For 11 magnesium vacancies, the maximum gap near the Fermi level and defect formation energy were calculated with PBEsol in SIESTA 5.4.2. The results are listed in the table below.

```json
[
  {"crystal": "MgZnTe2", "crystal structure": "P3m1", "defect": "Mg vacancy, cell of 35 atoms", "max. gap near the Fermi level (eV)": 1.41, "defect formation energy (eV)": 3.24},
  {"crystal": "MgCd3Te2Se2", "crystal structure": "Pm", "defect": "Mg vacancy, cell of 31 atoms", "max. gap near the Fermi level (eV)": 0.60, "defect formation energy (eV)": 3.56},
  {"crystal": "MgCdTe2", "crystal structure": "P3m1", "defect": "Mg vacancy, cell of 35 atoms", "max. gap near the Fermi level (eV)": 1.37, "defect formation energy (eV)": 3.82},
  {"crystal": "MgHgSe2", "crystal structure": "Cm", "defect": "Mg vacancy, +2% biaxial strain in the (10-10) plane, cell of 35 atoms", "max. gap near the Fermi level (eV)": 0.49, "defect formation energy (eV)": 4.55},
  {"crystal": "Mg3Pb2As2O2", "crystal structure": "I4/mmm", "defect": "Mg vacancy (4-fold site), cell of 35 atoms", "max. gap near the Fermi level (eV)": 0.42, "defect formation energy (eV)": 5.95},
  {"crystal": "MgZn3O4", "crystal structure": "Amm2", "defect": "Mg vacancy, cell of 31 atoms", "max. gap near the Fermi level (eV)": 1.22, "defect formation energy (eV)": 8.43},
  {"crystal": "MgO", "crystal structure": "rock salt", "defect": "Mg vacancy, cell of 31 atoms", "max. gap near the Fermi level (eV)": 4.50, "defect formation energy (eV)": 8.78},
  {"crystal": "MgTaNbO6", "crystal structure": "P-42_1m", "defect": "Mg vacancy, cell of 35 atoms", "max. gap near the Fermi level (eV)": 2.51, "defect formation energy (eV)": 8.83},
  {"crystal": "MgZnO2", "crystal structure": "R3m", "defect": "Mg vacancy, cell of 27 atoms", "max. gap near the Fermi level (eV)": 1.84, "defect formation energy (eV)": 8.84},
  {"crystal": "MgGaInO4", "crystal structure": "R3m", "defect": "Mg vacancy, cell of 27 atoms", "max. gap near the Fermi level (eV)": 1.64, "defect formation energy (eV)": 9.35},
  {"crystal": "Mg3CdF8", "crystal structure": "Cmmm", "defect": "Mg vacancy (site 1 of 2), cell of 23 atoms", "max. gap near the Fermi level (eV)": 5.13, "defect formation energy (eV)": 12.41}
]
```

The maximum gap near the Fermi level ranges from 0.42 eV for the Mg vacancy in Mg3Pb2As2O2 to 5.13 eV for the Mg vacancy in Mg3CdF8. In most of the table, where the defect formation energy is higher, the maximum gap near the Fermi level is larger as well. The tendency does not hold for the Mg vacancy in Mg3Pb2As2O2 and the Mg vacancy in MgZnTe2. The defect formation energy of the Mg vacancy in Mg3Pb2As2O2, 5.95 eV, is higher than that of the Mg vacancy in MgZnTe2, 3.24 eV, but its maximum gap near the Fermi level, 0.42 eV, is smaller than the 1.41 eV of the Mg vacancy in MgZnTe2. Similar defect formation energies do not imply similar maximum gaps near the Fermi level. The Mg vacancy in MgO has a defect formation energy of 8.78 eV and the Mg vacancy in MgZnO2 one of 8.84 eV, yet their maximum gaps near the Fermi level are 4.50 eV and 1.84 eV.